The table lists the density of states near the Fermi level and maximum atomic spin moment of 8 point defects in crystals that contain ruthenium, calculated with PBE in SIESTA 5.4.2.

\begin{tabular}{lrrrr}
\hline
crystal & crystal structure & defect & DOS within 0.4 eV of the Fermi level (states/eV per atom) & max. spin moment of an atom (μB) \\
\hline
Co3Rh2Ru & P3m1 & 16.7\% Ni & 1.222 & 1.764 \\
CoIrRu2 & P3m1 & 16.7\% Au & 1.109 & 1.738 \\
PtRu11 & Pmm2 & 9.09\% Fe & 0.943 & 2.423 \\
Au4Ru & R-3m & 25\% Pt, +1.5\% biaxial strain in the (0001) plane & 0.660 & 0.930 \\
VIr2RuO8 & Cmm2 & O vacancy (site 3 of 4), cell of 23 atoms & 0.582 & 0.813 \\
BaSrRu2O6 & Imm2 & O vacancy (site 1 of 3), cell of 29 atoms & 0.579 & 1.523 \\
TiRuO4 & Cmmm & Ta-doped, cell of 24 atoms & 0.517 & 0.795 \\
Sr2HfRuO6 & C2/m & Ag-doped, cell of 40 atoms & 0.267 & 1.475 \\
\hline
\end{tabular}

In terms of density of states near the Fermi level, Co3Rh2Ru with 16.7% Ni (1.222 states/eV per atom) and Ag-doped Sr2HfRuO6 (0.267 states/eV per atom) mark the two ends of the range. In general, the maximum atomic spin moment is larger where the density of states near the Fermi level is higher, although the trend is not strict. The tendency does not hold for Au4Ru with 25% Pt compared with the O vacancy in BaSrRu2O6. Although the density of states near the Fermi level of Au4Ru with 25% Pt is higher, 0.660 states/eV per atom as opposed to 0.579 states/eV per atom, its maximum atomic spin moment of 0.930 μB is smaller than the 1.523 μB of the O vacancy in BaSrRu2O6. The comparison of the O vacancy in VIr2RuO8 with Ag-doped Sr2HfRuO6 yields a further exception. Of the two, the O vacancy in VIr2RuO8 has the higher density of states near the Fermi level, 0.582 states/eV per atom as opposed to 0.267 states/eV per atom. Its maximum atomic spin moment, however, is smaller: 0.813 μB for the O vacancy in VIr2RuO8 against 1.475 μB for Ag-doped Sr2HfRuO6.